None of the values below were measured. The band gaps of these 8 crystals that contain tin were calculated with G0W0@PBEsol in VASP. The structures themselves come from an earlier relaxation with PBEsol. Of all the numbers in the table, only the mean atomic mass is fixed by the formula instead of calculated.

```
crystal           structure  mean atomic mass (u)  band gap (eV)
CaAlSnBO6                R3                 29.26           5.25
Si2GeSnO8              Cmm2                 31.29           4.70
Ca2ZrSnO6              Pmm2                 38.61           4.82
Ge3SnO8                  P2                 38.72           3.39
CdSnO3                  R32                 55.82           1.40
BaSnO3     cubic perovskite                 60.81           2.09
TiSnPb2O6              Pmm2                 67.70           3.71
SnPbO3     cubic perovskite                 74.78           2.80
```

Where the mean atomic mass is higher, the band gap is mostly smaller. Not every pair fits. With a mean atomic mass of 67.70 u, TiSnPb2O6 is ahead of CdSnO3 at 55.82 u, but its band gap of 3.71 eV is larger than the 1.40 eV of CdSnO3. Looking at band gap alone, CaAlSnBO6 leads with 5.25 eV, and CdSnO3 trails with 1.40 eV.

Not every crystal listed here is guaranteed to be makeable. Calculations of this kind cannot settle that, and some exist only on paper.